### Minimum direct gap, ionisation energy and electron affinity of films that contain selenium

Minimum direct gap, ionisation energy and electron affinity, calculated with HSE06@PBE in GPAW, for 11 films that contain selenium. Values are below. Before these runs, all structures were relaxed with r2SCAN.

```
crystal,crystal structure,film,minimum direct gap (eV),ionisation energy (eV),electron affinity (eV)
GeSn2Te2Se(11-20),P3m1,4.3 Å,1.61,5.034,3.7
Na2Se(110),antifluorite,14.5 Å,2.93,5.261,2.4
CaSe(001),rock salt,5.9 Å,3.66,5.486,1.8
MgCd2Te2Se(010),Cm,11.2 Å,2.39,6.062,3.7
Zn3Te2Se(11-20),P3m1,4.3 Å,3.26,6.082,2.8
AlInTl2Se4(100),I-42m,12.0 Å,1.42,6.251,4.8
CdSe(110),zinc blende,4.4 Å,2.68,6.294,3.6
ZnCdSe2(11-20),P3m1,10.3 Å,2.39,6.312,3.9
SnSeS(110),Imma,10.6 Å,1.36,6.380,5.0
ZrHfSe4(010),P2_1/m,4.0 Å,2.70,6.467,3.8
Cs2SeBr6(111),Fm-3m,12.3 Å,2.92,6.797,3.9
```

The minimum direct gap of CaSe(001) is the largest here, 3.66 eV. That of SnSeS(110) is the smallest, 1.36 eV. Trend: larger electron affinity, smaller minimum direct gap. It holds for most rows, not all. One case that does not fit: Cs2SeBr6(111) against GeSn2Te2Se(11-20). The electron affinity of Cs2SeBr6(111) is larger (3.9 eV against 3.7 eV). Its minimum direct gap is larger (2.92 eV against 1.61 eV).